Here we give the elastic constant C12, Young's modulus and density of 7 crystals that contain lead. The values come from MACE-MPA-0+D3(BJ) calculations in MACE.

| crystal | structure | C12 (GPa) | Young's modulus (GPa) | density (g/cm³) |
|---|---|---|---|---|
| SnPbI6 | R3 | 7.87 | 12 | 5.433 |
| BaTi2PbO6 | Fm-3m | 119.97 | 254 | 7.068 |
| Mg2Pb3SeS4 | R3m | 38.80 | 75 | 6.359 |
| Ba2TiPbO6 | Fm-3m | 83.51 | 194 | 7.249 |
| Sr2SnPbO6 | Fm-3m | 69.75 | 174 | 6.804 |
| Ti2SnPbO6 | P4/mmm | 130.57 | 240 | 7.052 |
| Ba2TiPbO6 | P4/mmm | 87.23 | 197 | 7.219 |

The density and the Young's modulus tend to rise together. A higher density usually comes with a higher Young's modulus. Among the departures from this tendency is Ba2TiPbO6 (Fm-3m). Its density of 7.249 g/cm³ exceeds the 7.068 g/cm³ of BaTi2PbO6, whereas its Young's modulus (194 GPa) is lower than the 254 GPa found for BaTi2PbO6. Ba2TiPbO6 (Fm-3m) has the highest density in the table, 7.249 g/cm³. SnPbI6 has the lowest, 5.433 g/cm³.

A calculated result does not mean the crystal can be made. Some of the crystals here are known only on paper.